# Maximum atomic spin moment and maximum gap near the Fermi level for a set of point defects in crystals that contain oxygen

Listed below are 10 point defects in crystals that contain oxygen with their maximum atomic spin moment and maximum gap near the Fermi level. These are calculated values, obtained with r2SCAN0 in VASP. All structures had first been relaxed with r2SCAN, and the calculations were made on those.

```
crystal	crystal structure	defect	max. spin moment of an atom (μB)	max. gap near the Fermi level (eV)
MnNiHO3	Cmc2_1	Li interstitial, cell of 25 atoms	4.49	1.327
TiNiO3	R-3	Nb-doped, cell of 40 atoms	1.76	4.274
Li2TaSbO6	R3	Mo-doped, cell of 40 atoms	0.87	3.252
MgZnO2	R3m	Mg vacancy, cell of 27 atoms	0.69	2.231
HfO2	P2_1/c	12.5% Cd	0.59	4.238
GeO2	rutile	6.25% P	0.45	2.919
LuScB2O6	R-3	Lu vacancy, cell of 39 atoms	0.38	5.343
ScAlO3	R3c	Sn-doped, cell of 40 atoms	0.31	4.162
BaCu2O2	I4_1/amd	Cs-doped, cell of 30 atoms	0.22	1.995
K3NbO8	I-42m	K vacancy (8-fold site), cell of 23 atoms	0.12	3.966
```

Of the crystals in the table, the Li interstitial in MnNiHO3 has the largest maximum atomic spin moment, at 4.49 μB, and the K vacancy in K3NbO8 has the smallest maximum atomic spin moment, at 0.12 μB. The maximum gap near the Fermi level does not follow the maximum atomic spin moment in any clear way here.